Computed minimum direct gaps for a set of crystals of space group P4/mmm

Below we give the minimum direct gaps for 10 crystals of space group P4/mmm, as calculated with rev-vdW-DF2 in CP2K. The geometries stem from an earlier relaxation at the PBEsol level. Unlike the other columns, the mean atomic mass is not a calculated result. It follows from the formula alone.

```
crystal,mean atomic mass (u),minimum direct gap (eV)
CaHfAl2O6,36.9,2.965
BaSrHf2O6,67.8,4.053
BaZr2SnO6,53.4,3.152
MgHfAl2O6,35.3,2.891
BaSrTi2O6,41.7,2.050
K2NaBiF6,42.4,3.391
HfAl2PbO6,53.6,3.096
Ba2TiPbO6,62.6,0.528
Ba3ZrSn2O9,59.0,1.722
BaHfAl2O6,46.6,2.558
```

Of all entries, BaSrHf2O6 shows the largest minimum direct gap, at 4.053 eV, while Ba2TiPbO6 shows the smallest minimum direct gap, at 0.528 eV. In this set, the minimum direct gap does not follow the mean atomic mass in any evident way. We split the table into the 5 crystals that contain hafnium and the others. Their mean minimum direct gap is 3.113 eV and 2.169 eV, respectively.